The table below lists the formation energy and lattice parameter a of 10 crystals of space group R-3, all calculated with r2SCAN+D3(BJ) in VASP.

| crystal | formation energy (eV/atom) | a (Å) |
|---|---|---|
| Al2O3 | −3.3339 | 4.786 |
| VSn2Se6 | −0.4869 | 6.554 |
| MgGeO3 | −2.4485 | 4.931 |
| InGeTe3 | −0.2672 | 7.143 |
| AlCl3 | −1.8254 | 5.907 |
| SbI3 | −0.6486 | 7.445 |
| SiSbTe3 | −0.1349 | 7.197 |
| Ni2PtSe6 | −0.3678 | 6.254 |
| CrGeTe3 | −0.3158 | 6.863 |
| ScCl3 | −2.4824 | 6.350 |

There is a general tendency for the lattice parameter a to be larger in crystals whose formation energy is higher. Exceptions exist. For CrGeTe3, the formation energy is −0.3158 eV/atom and the lattice parameter a 6.863 Å, for SbI3 they are −0.6486 eV/atom and 7.445 Å, so the formation energy of CrGeTe3 is higher while its lattice parameter a is smaller. The highest formation energy in the table belongs to SiSbTe3 (−0.1349 eV/atom). The lowest formation energy belongs to Al2O3 (−3.3339 eV/atom).